**Table of distance to the site's neighbours, change in volume per atom and density of states near the Fermi level for fluorine-doped crystals**

The table lists the distance to the site's neighbours, change in volume per atom and density of states near the Fermi level of 6 fluorine-doped crystals. I calculated all values with PBEsol in GPAW.

```
crystal,crystal structure,defect,mean distance to neighbours (Å),change in volume (%),DOS within 0.4 eV of the Fermi level (states/eV per atom)
K2TiCuS4,P-6m2,"F-doped, cell of 32 atoms",3.0743,1.09,0.403
HfWC,P3m1,"F-doped, cell of 27 atoms",2.3645,1.27,0.477
Hf2HC,R-3m,"F-doped, cell of 28 atoms",2.3514,0.08,0.444
LuH2,fluorite,"F-doped, cell of 24 atoms",2.2346,2.11,0.207
ZrGaH3,Cmcm,"F-doped, cell of 30 atoms",2.1854,2.96,0.202
TiH2,fluorite,"F-doped, cell of 24 atoms",2.0075,4.21,0.526
```

The highest density of states near the Fermi level in the table belongs to F-doped TiH2 (0.526 states/eV per atom), the lowest to F-doped ZrGaH3 (0.202 states/eV per atom). There is no clear trend linking the change in volume per atom to the density of states near the Fermi level in these results.